Computed mean nearest-neighbour distance and density of states near the Fermi level, crystals of space group C2/m

Below are 18 crystals of space group C2/m with their mean nearest-neighbour distance and density of states near the Fermi level, all calculated with PBE using GPAW.

```
crystal     mean nearest-neighbour distance (Å)  DOS within 0.2 eV of the Fermi level (states/eV per atom)
V2H                                        1.80                                                       0.75
AlBAs2                                     2.11                                                       0.11
Ta3V2C5                                    2.15                                                       0.49
Hf2TaNbC4                                  2.26                                                       0.30
Fe7Ni                                      2.46                                                       0.89
Si2Pb                                      2.47                                                       0.08
Ge4Sn                                      2.53                                                       0.05
Cu2Pt                                      2.59                                                       0.45
MgCu2SnSe4                                 2.60                                                       0.41
Zn4Cu                                      2.61                                                       0.18
TaReSi4                                    2.64                                                       0.20
Ag2GePbS4                                  2.68                                                       0.32
BaZnPdAs2                                  2.74                                                       0.46
NbTe2                                      2.75                                                       0.42
BaSrGa8                                    2.80                                                       0.25
InAuSb2                                    2.86                                                       0.48
NaSb2                                      2.97                                                       0.11
In3Pb2                                     3.39                                                       0.49
```

In3Pb2 has the largest mean nearest-neighbour distance in the table, 3.39 Å. V2H has the smallest mean nearest-neighbour distance, 1.80 Å. Here the density of states near the Fermi level does not follow the mean nearest-neighbour distance in any clear pattern. Compare Fe7Ni (mean nearest-neighbour distance 2.46 Å, density of states near the Fermi level 0.89 states/eV per atom) with Si2Pb (mean nearest-neighbour distance 2.47 Å, density of states near the Fermi level 0.08 states/eV per atom): close in mean nearest-neighbour distance, clearly apart in density of states near the Fermi level.